**Computed ionisation energy and surface energy of films that contain iodine**

The following 12 films that contain iodine were calculated with PBEsol in GPAW 26.7.0, and the table reports their ionisation energy and surface energy.

```
crystal          crystal structure    film  ionisation energy (eV)  surface energy (J/m²)
Cs2SnI4Br2(110)               Imm2  13.2 Å                     5.7                   0.06
Cs2TeI6(111)                 Fm-3m  20.1 Å                     5.7                   0.06
CsI(001)                 rock salt   3.8 Å                     5.4                   0.09
RbI(110)                 CsCl type  12.3 Å                     5.0                   0.14
InI(010)                      Cmcm  12.5 Å                     4.5                   0.14
CuI(110)               zinc blende   4.2 Å                     4.6                   0.16
Li3ICl2(100)                I4/mmm  11.6 Å                     5.1                   0.18
NaI(110)                 rock salt   9.0 Å                     5.7                   0.22
Ca3H2I4(100)                I4/mmm   4.5 Å                     6.2                   0.23
LiI(110)                 rock salt  12.8 Å                     5.8                   0.23
KSr2AsI2(11-20)              P-6m2   4.5 Å                     3.5                   0.31
BaSrPI(11-20)                  R3m   4.6 Å                     3.3                   0.50
```

Comparing the ionisation energy with the surface energy across the table reveals no consistent pattern. Of the crystals in the table, 3 contain caesium. Their mean surface energy is 0.07 J/m², while that of the rest is 0.23 J/m².